This table collects calculated surface energy and mean nearest-neighbour distance for 9 films with (110) faces, obtained with MACE-MPA-0 as implemented in MACE.

| crystal | crystal structure | film | surface energy (J/m²) | mean nearest-neighbour distance (Å) |
|---|---|---|---|---|
| HgTe(110) | zinc blende | 13.8 Å | 0.1 | 2.83 |
| ZnF2(110) | rutile | 10.0 Å | 0.4 | 2.02 |
| MgO(110) | zinc blende | 16.3 Å | 1.4 | 1.96 |
| Ni2AuIr(110) | Pmmm | 4.3 Å | 1.5 | 2.54 |
| Nb(110) | bcc | 4.6 Å | 2.0 | 2.81 |
| Fe4Ni3(110) | C2/m | 3.9 Å | 2.1 | 2.33 |
| NiPtRu2(110) | P4mm | 9.5 Å | 2.4 | 2.56 |
| Mo(110) | bcc | 11.1 Å | 2.8 | 2.70 |
| BN(110) | zinc blende | 6.4 Å | 2.8 | 1.51 |

- Sorting the entries by mean nearest-neighbour distance gives no recognizable pattern in the surface energy.
- Of all entries, HgTe(110) has the largest mean nearest-neighbour distance (2.83 Å) and BN(110) the smallest (1.51 Å).
- With almost equal mean nearest-neighbour distance, 2.83 Å for HgTe(110) and 2.81 Å for Nb(110), the two differ clearly in surface energy: 0.1 J/m² against 2.0 J/m².